None of the numbers below were measured. The maximum gap near the Fermi level and substitution energy of these 9 arsenic-doped crystals were calculated with PBEsol in Quantum ESPRESSO.

<table>
<tr><th>crystal</th><th>crystal structure</th><th>defect</th><th>max. gap near the Fermi level (eV)</th><th>substitution energy (eV)</th></tr>
<tr><td>KTaO3</td><td>cubic perovskite</td><td>As-doped, cell of 40 atoms</td><td>0.5</td><td>8.740</td></tr>
<tr><td>SiC</td><td>P6_3mc</td><td>As-doped, cell of 32 atoms</td><td>2.0</td><td>3.470</td></tr>
<tr><td>Al2GaP3</td><td>Imm2</td><td>As-doped, cell of 30 atoms</td><td>1.4</td><td>0.273</td></tr>
<tr><td>GaIn3P4</td><td>Amm2</td><td>As-doped, +2.25% biaxial strain in the (001) plane, cell of 32 atoms</td><td>0.4</td><td>−0.039</td></tr>
<tr><td>Si4Ge</td><td>R-3m</td><td>As-doped, cell of 30 atoms</td><td>0.4</td><td>0.465</td></tr>
<tr><td>SiC5</td><td>P3m1</td><td>As-doped, +0.75% biaxial strain in the (0001) plane, cell of 54 atoms</td><td>0.8</td><td>3.643</td></tr>
<tr><td>Zn2BeHgTe4</td><td>Pmm2</td><td>As-doped, cell of 32 atoms</td><td>0.9</td><td>0.756</td></tr>
<tr><td>GaP</td><td>zinc blende</td><td>As-doped, cell of 32 atoms</td><td>1.4</td><td>0.224</td></tr>
<tr><td>Cd2TeSe</td><td>P3m1</td><td>As-doped, cell of 36 atoms</td><td>0.2</td><td>1.716</td></tr>
</table>

There is no clear trend linking substitution energy and maximum gap near the Fermi level among these crystals. Of all the crystals here, As-doped SiC has the largest maximum gap near the Fermi level (2.0 eV) and As-doped Cd2TeSe the smallest (0.2 eV). These are neutral defects, and any atom added or removed is exchanged with its pure element.